### Change in volume per atom and substitution energy of bismuth-doped crystals from calculation

In what follows, 18 bismuth-doped crystals are compared by their change in volume per atom and substitution energy, all calculated with r2SCAN+rVV10 in the unnamed plane-wave code.

| crystal | crystal structure | defect | change in volume (%) | substitution energy (eV) |
|---|---|---|---|---|
| SrTiO3 | R3m | Bi-doped, cell of 35 atoms | 4.80 | 9.2 |
| BaZrO3 | I4/mcm | Bi-doped, cell of 40 atoms | 1.34 | 8.8 |
| CaF2 | fluorite | Bi-doped, cell of 24 atoms | 4.20 | 8.7 |
| Mg3Zn2O5 | I4/mmm | Bi-doped, cell of 50 atoms | 5.00 | 8.1 |
| LiNbO3 | R3c | Bi-doped, cell of 40 atoms | 5.19 | 5.9 |
| ZnGa2O4 | spinel | Bi-doped, cell of 28 atoms | 6.70 | 4.8 |
| ZnS | R3m | Bi-doped, cell of 30 atoms | 3.62 | 3.4 |
| Mo3Te4 | R-3 | Bi-doped, cell of 28 atoms | 3.25 | 2.7 |
| WMoTe2Se2 | P3m1 | Bi-doped, cell of 48 atoms | 0.98 | 2.4 |
| WMoTe4 | P-6m2 | Bi-doped, cell of 24 atoms | 0.23 | 1.7 |
| HgSe | zinc blende | Bi-doped, cell of 32 atoms | 1.48 | 1.6 |
| Si | Ia-3 | Bi-doped, cell of 64 atoms | 1.11 | 1.5 |
| WMo2Te4Se2 | P-6m2 | Bi-doped, cell of 36 atoms | 0.10 | 1.4 |
| Ge4Sb2Te7 | R-3m | Bi-doped, cell of 52 atoms | −0.32 | 0.9 |
| Nb3Sn | Pm-3n | Bi-doped, cell of 32 atoms | 0.39 | 0.7 |
| Ge2SnSb2Te6 | R3m | Bi-doped, cell of 33 atoms | 1.61 | 0.1 |
| GeSb4Te6S | P-3m1 | Bi-doped, cell of 36 atoms | 0.53 | −0.3 |
| SbTe | P-3m1 | Bi-doped, cell of 48 atoms | 0.33 | −0.3 |

The change in volume per atom ranges from −0.32 % for Bi-doped Ge4Sb2Te7 to 6.70 % for Bi-doped ZnGa2O4. Crystals with a higher substitution energy mostly have a larger change in volume per atom as well. An exception appears with Bi-doped WMoTe4 and Bi-doped Ge2SnSb2Te6. Although Bi-doped WMoTe4 has the higher substitution energy (1.7 eV against 0.1 eV), its change in volume per atom of 0.23 % is smaller than the 1.61 % of Bi-doped Ge2SnSb2Te6. In the comparison of Bi-doped BaZrO3 with Bi-doped ZnGa2O4, the tendency is also broken. Here Bi-doped BaZrO3 shows the higher substitution energy, 8.8 eV as opposed to 4.8 eV, but a change in volume per atom of 1.34 % that is smaller than the 6.70 % of Bi-doped ZnGa2O4. Despite almost equal substitution energies, 8.8 eV for Bi-doped BaZrO3 and 8.7 eV for Bi-doped CaF2, the two differ clearly in change in volume per atom: 1.34 % against 4.20 %. Averaged over the 3 crystals that contain zinc, the change in volume per atom comes to 5.11 %, while the others average 1.68 %. The defects are neutral, and their energies are for atoms exchanged with the pure elements.